**Films with (100) faces, with calculated minimum direct gap, ionisation energy and electron affinity**

Listed here are 12 films with (100) faces together with their minimum direct gap, ionisation energy and electron affinity. The values were computed with PBEsol in GPAW 26.7.0. Before these calculations, the structures were relaxed with PBE, which is not the method used here.

| crystal | crystal structure | film | minimum direct gap (eV) | ionisation energy (eV) | electron affinity (eV) |
|---|---|---|---|---|---|
| GeSnO4(100) | Cmmm | 9.8 Å | 0.51 | 7.77 | 7.264 |
| MgTaNbO6(100) | P4_2nm | 7.2 Å | 2.58 | 7.99 | 5.435 |
| Al4GaAs5(100) | Imm2 | 6.1 Å | 0.60 | 5.34 | 5.043 |
| AuPS4(100) | I-4 | 6.6 Å | 1.18 | 5.94 | 4.967 |
| CdSO4(100) | Pmn2_1 | 13.2 Å | 2.86 | 7.46 | 4.925 |
| SiGeO4(100) | P-42_1m | 4.4 Å | 3.69 | 7.87 | 4.181 |
| Al3Ga2As5(100) | – | 8 Å, As at the surface | 1.12 | 5.24 | 4.129 |
| ZnSO4(100) | I-4 | 10.0 Å | 4.30 | 8.07 | 3.792 |
| Y2Si3N4O3(100) | P-42_1m | 7.6 Å | 1.47 | 4.41 | 2.970 |
| YTaO4(100) | I-4m2 | 4.0 Å | 4.69 | 7.05 | 2.745 |
| Na4ZrCO6(100) | C2 | 14.0 Å | 3.17 | 4.41 | 1.450 |
| NaLiC2(100) | Imm2 | 8.1 Å | 3.56 | 4.63 | 1.068 |

The minimum direct gap ranges from 0.51 eV for GeSnO4(100) to 4.69 eV for YTaO4(100). The data indicate that a smaller minimum direct gap is usually found alongside a larger electron affinity. An exception is found in MgTaNbO6(100) and Al3Ga2As5(100): the electron affinity of MgTaNbO6(100) is larger (5.435 eV against 4.129 eV), but its minimum direct gap of 2.58 eV is larger than the 1.12 eV of Al3Ga2As5(100). SiGeO4(100) and Y2Si3N4O3(100) form a further pair that does not follow the tendency. For SiGeO4(100) the electron affinity is 4.181 eV and for Y2Si3N4O3(100) it is 2.970 eV, so the electron affinity of SiGeO4(100) is larger. The minimum direct gap of SiGeO4(100), 3.69 eV, is still larger than that of Y2Si3N4O3(100), 1.47 eV. The mean minimum direct gap is 2.91 eV among the 8 crystals that contain oxygen and 1.61 eV among the remainder.